This table holds Poisson's ratio, volume per atom and Debye temperature of 7 crystals that contain titanium. Each value is a rigid-ion Morse result from LAMMPS 22 Jul 2025. Not all of these crystals need be possible to make, and such calculations do not settle it. Some exist only on paper.

```
crystal               Poisson's ratio  volume per atom (Å³)  elastic Debye temperature (K)
Ti2SiGeO8 (Imm2)                0.270                  9.67                         846.34
BaSr2ZrTi2O9 (P-3m1)            0.272                 13.02                         573.77
ZrTiCoNiO6 (R3)                 0.308                 11.15                         537.25
Zr2TiSiO8 (C2/m)                0.302                 11.05                         747.35
CaTi2ZnO6 (P4/mmm)              0.255                 11.28                         706.18
Ba4TiSn3O12 (Im-3m)             0.255                 13.73                         501.72
Sr3ZrTiO7 (I4mm)                0.275                 14.32                         518.86
```

Mostly, the Debye temperature is lower in crystals whose volume per atom is larger. Against the trend, BaSr2ZrTi2O9 has a larger volume per atom than ZrTiCoNiO6, 13.02 Å³ against 11.15 Å³, and a Debye temperature that is higher, 573.77 K against 537.25 K. The volume per atom of ZrTiCoNiO6 (11.15 Å³) hardly differs from that of CaTi2ZnO6 (11.28 Å³). Their Debye temperature, at 537.25 K and 706.18 K, differs a good deal.